We calculated the maximum atomic spin moment and layer spacing of 7 sheets that contain chromium with r2SCAN+rVV10, running the calculations in the unnamed plane-wave code. The table gathers the results.

```json
[
  {"crystal": "CrSBr", "form": "2 layers", "max. spin moment of an atom (μB)": 2.779, "layer spacing (Å)": 8.002},
  {"crystal": "MnCrAl2Cl4O4", "form": "2 layers", "max. spin moment of an atom (μB)": 3.298, "layer spacing (Å)": 7.805},
  {"crystal": "CrSiTe3", "form": "3 layers", "max. spin moment of an atom (μB)": 3.199, "layer spacing (Å)": 6.970},
  {"crystal": "CrSe2", "form": "turned 180°, Se over Se", "max. spin moment of an atom (μB)": 2.632, "layer spacing (Å)": 6.700},
  {"crystal": "CrTe2", "form": "2 layers", "max. spin moment of an atom (μB)": 2.957, "layer spacing (Å)": 6.175},
  {"crystal": "CrCl3", "form": "2 layers", "max. spin moment of an atom (μB)": 2.701, "layer spacing (Å)": 5.769},
  {"crystal": "CrH2O2", "form": "2 layers", "max. spin moment of an atom (μB)": 3.017, "layer spacing (Å)": 5.534}
]
```

The largest layer spacing belongs to CrSBr (8.002 Å), the smallest to CrH2O2 (5.534 Å). It is worth checking whether layer spacing and maximum atomic spin moment are related. In this table they show no clear connection.